The table lists the density and elastic constant C12 of 6 crystals of space group P4/mmm, which we calculate with SevenNet-0 in SevenNet.

| crystal | density (g/cm³) | C12 (GPa) |
|---|---|---|
| CsLaPb2O6 | 8.0 | 59.45 |
| La2AlRuO6 | 7.0 | 164.46 |
| Al2CoCuRu2 | 8.1 | 185.40 |
| AlRuBi2O6 | 8.9 | 189.36 |
| TaCo2Rh | 12.7 | 203.81 |
| NbCo2Pt | 12.4 | 217.20 |

CsLaPb2O6 gives the lowest elastic constant C12 we find in this table, 59.45 GPa, while NbCo2Pt gives the highest elastic constant C12, 217.20 GPa. Crystals with a higher elastic constant C12 mostly have a higher density as well. La2AlRuO6 and CsLaPb2O6 go against this tendency. The elastic constant C12 of La2AlRuO6 is higher (164.46 GPa against 59.45 GPa), yet its density is lower (7.0 g/cm³ against 8.0 g/cm³). Calculations of this kind do not show whether all of these crystals can be made, and some exist only on paper.